We start with 14 crystals that contain chlorine. Their density and volume per atom were calculated with PBE in VASP, and the table shows the results. The column with the mean atomic mass follows from the formula alone, not from the calculations.

| crystal | structure | density (g/cm³) | volume per atom (Å³) | mean atomic mass (u) |
|---|---|---|---|---|
| HfH3Cl | Cmcm | 4.888 | 14.74 | 43 |
| CaPtCl4 | P6/mmm | 4.770 | 21.87 | 63 |
| AuBCl3 | cubic perovskite | 4.083 | 25.55 | 63 |
| TaCl3F | Immm | 3.856 | 26.38 | 61 |
| CsCl | R3m | 3.773 | 37.04 | 84 |
| Ge3Cl2 | P6/mmm | 3.434 | 27.93 | 58 |
| BaCdCl4 | I-42m | 3.322 | 32.62 | 65 |
| GeCl2 | fluorite | 3.294 | 24.12 | 48 |
| CsCl | rock salt | 3.158 | 44.26 | 84 |
| Sr3Cl | Cu3Au type | 2.606 | 47.52 | 75 |
| NaCl3 | Pm-3n | 2.544 | 21.11 | 32 |
| KCl | P4mm | 2.188 | 28.29 | 37 |
| LiCl | Cc | 2.097 | 16.78 | 21 |
| Al2Cl | P1 | 1.992 | 24.85 | 30 |

As a rule, though not without exceptions, the crystals whose mean atomic mass is higher also have a larger volume per atom. Not every pair follows this pattern. Compare CaPtCl4 and KCl: CaPtCl4 has the higher mean atomic mass, 63 u to 37 u, and still its volume per atom, 21.87 Å³, is smaller than the 28.29 Å³ of KCl. The volume per atom is largest for Sr3Cl (47.52 Å³) and smallest for HfH3Cl (14.74 Å³).